# Distance to the site's neighbours and change in volume per atom of selenium-doped crystals

For this exercise I calculated the distance to the site's neighbours and change in volume per atom of 17 selenium-doped crystals with PBEsol, running VASP 6.6.1, and collected the results in the table below.

```
crystal     crystal structure                      defect  mean distance to neighbours (Å)  change in volume (%)
LiF                 rock salt  Se-doped, cell of 32 atoms                           2.4668                 13.71
GaInN2                    R3m  Se-doped, cell of 28 atoms                           2.4717                  5.79
YSc2N3                   Pmmm  Se-doped, cell of 24 atoms                           2.5618                  5.43
Ge3N4                  P6_3/m  Se-doped, cell of 28 atoms                           2.3991                  4.76
AlGaIn4P6                P3m1  Se-doped, cell of 36 atoms                           2.5987                  1.11
ZnS               zinc blende  Se-doped, cell of 32 atoms                           2.4151                  0.93
AlGa3As2N2               P3m1  Se-doped, cell of 32 atoms                           2.4481                  0.74
TaNb5As3P3                 C2  Se-doped, cell of 36 atoms                           2.5937                  0.59
Ga3InAs4                 P3m1  Se-doped, cell of 48 atoms                           2.5764                  0.57
InP               zinc blende  Se-doped, cell of 32 atoms                           2.5768                  0.52
AlGa4Sb5                  R3m  Se-doped, cell of 30 atoms                           2.6121                  0.10
In4SbAs3                P-43m  Se-doped, cell of 32 atoms                           2.7416                 −0.22
SnPbTe2                P4/mmm  Se-doped, cell of 32 atoms                           3.0914                 −0.86
Al5InSb6                   Pm  Se-doped, cell of 24 atoms                           2.6224                 −0.94
HgTe                   P3_121  Se-doped, cell of 24 atoms                           2.8122                 −1.17
Cs2AgSbBr6              Fm-3m  Se-doped, cell of 30 atoms                           2.5598                 −1.63
NaCa2TlI6                Amm2  Se-doped, cell of 30 atoms                           2.9132                 −1.89
```

As a rule, where the distance to the site's neighbours is larger, the change in volume per atom is smaller. Not every pair fits. The change in volume per atom of Se-doped AlGaIn4P6 is larger than that of Se-doped Cs2AgSbBr6 (1.11 % against −1.63 %), although the distance to the site's neighbours of Se-doped AlGaIn4P6 is larger (2.5987 Å against 2.5598 Å).

If I take only the 4 crystals that contain nitrogen, the mean distance to the site's neighbours is 2.4702 Å. Without them it is 2.6600 Å. Of all entries, Se-doped SnPbTe2 has the largest distance to the site's neighbours, at 3.0914 Å, and Se-doped Ge3N4 the smallest, at 2.3991 Å.